The table covers 10 crystals of space group P6/mmm. Its columns give the mean nearest-neighbour distance, formation energy and density, as calculated with PBEsol in VASP. The mean atomic mass is not a calculated result. It follows from the chemical formula.

```json
[
  {"crystal": "NiC6", "mean atomic mass (u)": 18.7, "mean nearest-neighbour distance (Å)": 1.549, "formation energy (eV/atom)": 0.3185, "density (g/cm³)": 3.8},
  {"crystal": "ZnC6", "mean atomic mass (u)": 19.6, "mean nearest-neighbour distance (Å)": 1.740, "formation energy (eV/atom)": 0.1865, "density (g/cm³)": 2.2},
  {"crystal": "ScCo5", "mean atomic mass (u)": 56.6, "mean nearest-neighbour distance (Å)": 2.415, "formation energy (eV/atom)": -0.0966, "density (g/cm³)": 7.6},
  {"crystal": "LaMg3Si2", "mean atomic mass (u)": 44.7, "mean nearest-neighbour distance (Å)": 2.841, "formation energy (eV/atom)": -0.2112, "density (g/cm³)": 3.5},
  {"crystal": "LaRh5", "mean atomic mass (u)": 108.9, "mean nearest-neighbour distance (Å)": 2.682, "formation energy (eV/atom)": -0.2621, "density (g/cm³)": 10.7},
  {"crystal": "Li2Pd", "mean atomic mass (u)": 40.1, "mean nearest-neighbour distance (Å)": 2.502, "formation energy (eV/atom)": -0.3318, "density (g/cm³)": 4.9},
  {"crystal": "LaMn3Si2", "mean atomic mass (u)": 60.0, "mean nearest-neighbour distance (Å)": 2.513, "formation energy (eV/atom)": -0.3969, "density (g/cm³)": 6.6},
  {"crystal": "LaYRu6B4", "mean atomic mass (u)": 73.1, "mean nearest-neighbour distance (Å)": 2.313, "formation energy (eV/atom)": -0.4350, "density (g/cm³)": 9.3},
  {"crystal": "RbK3Se2", "mean atomic mass (u)": 60.1, "mean nearest-neighbour distance (Å)": 3.425, "formation energy (eV/atom)": -0.8114, "density (g/cm³)": 2.5},
  {"crystal": "La2Al3Ga3Pd4", "mean atomic mass (u)": 82.8, "mean nearest-neighbour distance (Å)": 2.703, "formation energy (eV/atom)": -0.8247, "density (g/cm³)": 7.6}
]
```

The density ranges from 2.2 g/cm³ for ZnC6 to 10.7 g/cm³ for LaRh5. The table shows a tendency. The higher the density, the higher the mean atomic mass, in most cases. Li2Pd goes against this tendency when set beside RbK3Se2. Its density is higher (4.9 g/cm³ against 2.5 g/cm³). Its mean atomic mass is lower (40.1 u against 60.1 u). Although its atoms are heavier, RbK3Se2 is less dense than Li2Pd. Its atoms take up more room, 39.840 Å³ per atom against 13.517 Å³. Since density is mean atomic mass over volume per atom, this explains the difference. The table holds 5 crystals that contain lanthanum. The mean density is 7.5 g/cm³ for these and 4.2 g/cm³ for the rest.